# Crystals of space group P31m: band gap, formation energy and density

This table covers band gap, formation energy and density for 9 crystals of space group P31m. The numbers come from calculations. They were run in VASP with PBEsol.

```
crystal         band gap (eV)  formation energy (eV/atom)  density (g/cm³)
PtPb2                   0.000                     -0.1379            13.51
In6SbAs5                0.000                     -0.1613             5.61
Ta2WMo3C3N3             0.000                     -0.5050            12.41
AlIn2B3N6               1.964                     -0.3208             5.37
Si6SnC5                 0.637                      0.2777             3.83
Al5GaSb6                0.679                     -0.1042             4.43
Zn3CdHg2Te3Se3          0.000                     -0.3294             6.52
Ga6As5N                 0.000                     -0.2801             5.50
Si5SnC6                 2.296                     -0.0699             4.12
```

PtPb2 has the highest density in the table, at 13.51 g/cm³. Si6SnC5 has the lowest, at 3.83 g/cm³. The band gap and the density tend to move in opposite directions. A larger band gap usually comes with a lower density. AlIn2B3N6 and Si6SnC5 break this trend. AlIn2B3N6 has the larger band gap of the two, 1.964 eV against 0.637 eV. Yet its density is higher: 5.37 g/cm³ against 3.83 g/cm³.